Films that contain arsenic: electron affinity and band gap

Here are electron affinity and band gap for 10 films that contain arsenic. The calculations used PBE and were carried out in CP2K. The crystal structures were relaxed with PBEsol before these calculations.

```
crystal,crystal structure,film,electron affinity (eV),band gap (eV)
AlGa2AsP2(010),Imm2,5.9 Å,5.129,0.3
Al4GaAs5(100),Imm2,6.0 Å,5.064,0.3
Ga5SbAs4(100),Imm2,6.1 Å,4.581,0.2
Ir2SbAsS2(001),P2_1,11.8 Å,4.510,0.4
Al2BAs3(11-20),P3m1,7.6 Å,4.381,0.8
Al2GaAs2P(100),Imm2,7.9 Å,4.215,1.1
Ga2AsN(010),Cm,16.0 Å,4.052,1.0
GaIn3As2P2(010),Cm,4.2 Å,3.655,1.7
Ga5As3P2(11-20),R3m,3.9 Å,3.557,1.7
Ca4SbAsO(100),I4mm,9.1 Å,2.404,0.4
```

The band gaps mostly run against the electron affinities. A crystal with a larger electron affinity usually has a smaller band gap. Al2GaAs2P(100) and Ca4SbAsO(100) are one exception to this. The electron affinity of Al2GaAs2P(100) is larger (4.215 eV against 2.404 eV). Its band gap is larger (1.1 eV against 0.4 eV).